Computed values of distance to the site's neighbours and change in volume per atom for point defects in crystals that contain lithium

In the table I have put together the distance to the site's neighbours and change in volume per atom of 11 point defects in crystals that contain lithium. I calculated every value myself in SIESTA at the LDA level.

```
crystal     crystal structure                                             defect  mean distance to neighbours (Å)  change in volume (%)
Li2CuO2                  Immm                         Fe-doped, cell of 25 atoms                           1.8374                   0.0
Li3FeF6                 P-31m                                            16.7% O                           1.9849                  -1.8
Li3Ti4O8                 C2/m                                           12.5% Hf                           2.0714                   2.2
LiTi2O4                spinel                                            12.5% B                           2.1324                   3.6
LiHS                   Pmc2_1                                             25% Mn                           2.3346                  -7.5
LiPd2Ge               Heusler                                             25% Al                           2.5659                  -0.6
Li2CuSn                 F-43m                                           12.5% Ni                           2.6200                  -0.7
Li2HfPbSe4               Pmm2                         Sb-doped, cell of 32 atoms                           2.7297                  -1.9
Li2ZrRh4Bi               R-3m                                             25% Ag                           2.9796                   5.3
CaLiCu4                  Cmmm  16.7% Zr, +0.5% biaxial strain in the (100) plane                           3.0905                  -0.6
Li2Sn5                 P4/mbm                                             10% Bi                           3.1092                   2.0
```

At the top of the range for change in volume per atom is Li2ZrRh4Bi with 25% Ag with 5.3 %, and at the bottom is LiHS with 25% Mn with -7.5 %. As far as this table shows, the distance to the site's neighbours does not follow the change in volume per atom in any obvious way.